Calculated values of the mean nearest-neighbour distance and surface energy are presented for 11 films with (10-10) faces that contain titanium. The calculations were carried out with UPET 0.3.1 at the PET-OMat-S level.

```
crystal         crystal structure    film  mean nearest-neighbour distance (Å)  surface energy (J/m²)
TiMoC2(10-10)                R-3m   4.4 Å                                 2.00                    3.2
TiTaC2(10-10)                R-3m   5.4 Å                                 2.02                    3.5
HfTi2N3(10-10)              P-3m1   7.9 Å                                 2.04                    2.5
TiTa2C3(10-10)              P-3m1   8.1 Å                                 2.07                    3.4
TiSe(10-10)             NiAs type   8.7 Å                                 2.52                    0.6
TiPdGe(10-10)               P-62m   9.6 Å                                 2.56                    1.6
Ti2Ga(10-10)             P6_3/mmc  11.6 Å                                 2.63                    2.0
TiCuSn(10-10)              P6_3mc   3.8 Å                                 2.67                    1.4
TiAl(10-10)                 P-3m1  10.2 Å                                 2.76                    1.4
ZrTi2(10-10)               P6/mmm  16.1 Å                                 2.78                    2.0
Ti3Sn(10-10)             P6_3/mmc  10.1 Å                                 2.81                    1.4
```

The largest mean nearest-neighbour distance in the table belongs to Ti3Sn(10-10) (2.81 Å), and the smallest to TiMoC2(10-10) (2.00 Å). The surface energy and the mean nearest-neighbour distance broadly move in opposite directions: where the former is higher, the latter is usually smaller. ZrTi2(10-10) and TiSe(10-10) run counter to this tendency. The surface energy of ZrTi2(10-10) (2.0 J/m²) exceeds that of TiSe(10-10) (0.6 J/m²), whereas the mean nearest-neighbour distance of ZrTi2(10-10) (2.78 Å) is larger than that of TiSe(10-10) (2.52 Å).